# Table of mean nearest-neighbour distance and minimum direct gap for films with (010) faces that contain tellurium

The table below holds the mean nearest-neighbour distance and minimum direct gap of 9 films with (010) faces that contain tellurium. All values were calculated with PBE in the unnamed code.

| crystal | crystal structure | film | mean nearest-neighbour distance (Å) | minimum direct gap (eV) |
|---|---|---|---|---|
| ZnCdHgTe3(010) | Imm2 | 4.6 Å | 2.7018 | 1.54 |
| GeSnSb2Te5(010) | Cm | 12.4 Å | 2.8425 | 0.56 |
| Zn4Te2SeS(010) | Cm | 4.2 Å | 2.3908 | 2.48 |
| Cd2HgTe2Se(010) | Imm2 | 4.6 Å | 2.7104 | 1.49 |
| Ge2BiSbTe5(010) | Cm | 12.3 Å | 2.8229 | 0.66 |
| Ge2SnTe2S(010) | Cm | 8.4 Å | 2.6619 | 1.01 |
| MgCd4Te4S(010) | Cm | 9.1 Å | 2.6889 | 1.60 |
| Cd5Te4Se(010) | R3m | 9.3 Å | 2.7607 | 1.33 |
| Bi2Sb2Te5Se(010) | Cm | 8.6 Å | 2.8059 | 1.05 |

The minimum direct gap ranges from 0.56 eV for GeSnSb2Te5(010) to 2.48 eV for Zn4Te2SeS(010). As a tendency, crystals whose minimum direct gap is larger have a smaller mean nearest-neighbour distance. An exception is Cd2HgTe2Se(010): its minimum direct gap is larger than that of Ge2SnTe2S(010) (1.49 eV against 1.01 eV), yet its mean nearest-neighbour distance is larger (2.7104 Å against 2.6619 Å).